Below are the elastic constant C11 and transverse speed of sound of 9 crystals of space group R3 that contain oxygen. They were calculated with SevenNet-0. The program was SevenNet.

```
crystal,C11 (GPa),transverse speed of sound (km/s)
ScAl3O6,368.29,5.232
AlGa3O6,355.23,3.881
GaInBi2O6,184.62,2.110
Sc2FeRuO6,219.77,3.136
MgZnGeSnO6,273.12,3.088
Sc2RuBiO6,188.08,2.414
Cd2SiGeO6,286.25,2.748
ScGa3O6,319.45,3.625
ScIn3O6,253.62,3.014
```

The table shows a tendency. The transverse speed of sound mostly grows with the elastic constant C11. Cd2SiGeO6 and Sc2FeRuO6 go against this tendency. The elastic constant C11 of Cd2SiGeO6 is higher, at 286.25 GPa against 219.77 GPa. Yet its transverse speed of sound is lower, at 2.748 km/s against 3.136 km/s.